I run PBE calculations in VASP for 14 crystals with the Heusler structure, and the table shows the resulting density of states near the Fermi level and Fermi velocity. I relaxed the crystal structures beforehand with PBEsol, a different method from the one behind these values. I include the mean atomic mass for comparison, but it comes straight from the formula, not from the calculations.

```json
[
  {"crystal": "MgSc2Al", "mean atomic mass (u)": 35.30, "DOS within 0.2 eV of the Fermi level (states/eV per atom)": 0.66, "mean Fermi velocity (×10⁵ m/s)": 3.11},
  {"crystal": "MnCo2Si", "mean atomic mass (u)": 50.22, "DOS within 0.2 eV of the Fermi level (states/eV per atom)": 0.30, "mean Fermi velocity (×10⁵ m/s)": 5.27},
  {"crystal": "Ti2AlMo", "mean atomic mass (u)": 54.67, "DOS within 0.2 eV of the Fermi level (states/eV per atom)": 0.71, "mean Fermi velocity (×10⁵ m/s)": 3.15},
  {"crystal": "MnGaCo2", "mean atomic mass (u)": 60.63, "DOS within 0.2 eV of the Fermi level (states/eV per atom)": 0.53, "mean Fermi velocity (×10⁵ m/s)": 1.95},
  {"crystal": "ZrAlCu2", "mean atomic mass (u)": 61.32, "DOS within 0.2 eV of the Fermi level (states/eV per atom)": 0.31, "mean Fermi velocity (×10⁵ m/s)": 7.19},
  {"crystal": "ScInCu2", "mean atomic mass (u)": 71.72, "DOS within 0.2 eV of the Fermi level (states/eV per atom)": 0.36, "mean Fermi velocity (×10⁵ m/s)": 5.98},
  {"crystal": "ScAlAg2", "mean atomic mass (u)": 71.92, "DOS within 0.2 eV of the Fermi level (states/eV per atom)": 0.39, "mean Fermi velocity (×10⁵ m/s)": 6.09},
  {"crystal": "MnNi2Sb", "mean atomic mass (u)": 73.52, "DOS within 0.2 eV of the Fermi level (states/eV per atom)": 0.54, "mean Fermi velocity (×10⁵ m/s)": 4.61},
  {"crystal": "CoRu2Sn", "mean atomic mass (u)": 94.95, "DOS within 0.2 eV of the Fermi level (states/eV per atom)": 1.61, "mean Fermi velocity (×10⁵ m/s)": 2.02},
  {"crystal": "CaLaCd2", "mean atomic mass (u)": 100.95, "DOS within 0.2 eV of the Fermi level (states/eV per atom)": 0.71, "mean Fermi velocity (×10⁵ m/s)": 4.54},
  {"crystal": "RuWGe2", "mean atomic mass (u)": 107.54, "DOS within 0.2 eV of the Fermi level (states/eV per atom)": 1.11, "mean Fermi velocity (×10⁵ m/s)": 3.56},
  {"crystal": "Ni2AuSn", "mean atomic mass (u)": 108.27, "DOS within 0.2 eV of the Fermi level (states/eV per atom)": 0.52, "mean Fermi velocity (×10⁵ m/s)": 6.81},
  {"crystal": "IrWGe2", "mean atomic mass (u)": 130.33, "DOS within 0.2 eV of the Fermi level (states/eV per atom)": 0.57, "mean Fermi velocity (×10⁵ m/s)": 4.96},
  {"crystal": "PtWGe2", "mean atomic mass (u)": 131.05, "DOS within 0.2 eV of the Fermi level (states/eV per atom)": 0.26, "mean Fermi velocity (×10⁵ m/s)": 6.67}
]
```

The Fermi velocity and the density of states near the Fermi level mostly run against each other. A higher Fermi velocity usually comes with a lower density of states near the Fermi level. CaLaCd2 and MnGaCo2 go against this: CaLaCd2 has the higher Fermi velocity (4.54 ×10⁵ m/s against 1.95 ×10⁵ m/s), yet its density of states near the Fermi level is higher, 0.71 states/eV per atom against 0.53 states/eV per atom. I find the same kind of exception when I compare Ni2AuSn with MnCo2Si. With 6.81 ×10⁵ m/s against 5.27 ×10⁵ m/s, Ni2AuSn has the higher Fermi velocity, and still its density of states near the Fermi level is higher: 0.52 states/eV per atom, where MnCo2Si gives 0.30 states/eV per atom. MnGaCo2 has the lowest Fermi velocity, 1.95 ×10⁵ m/s, and ZrAlCu2 the highest, 7.19 ×10⁵ m/s. Averaged over the crystals that contain cobalt, 3 in all, the Fermi velocity is 3.08 ×10⁵ m/s. For the rest it is 5.15 ×10⁵ m/s.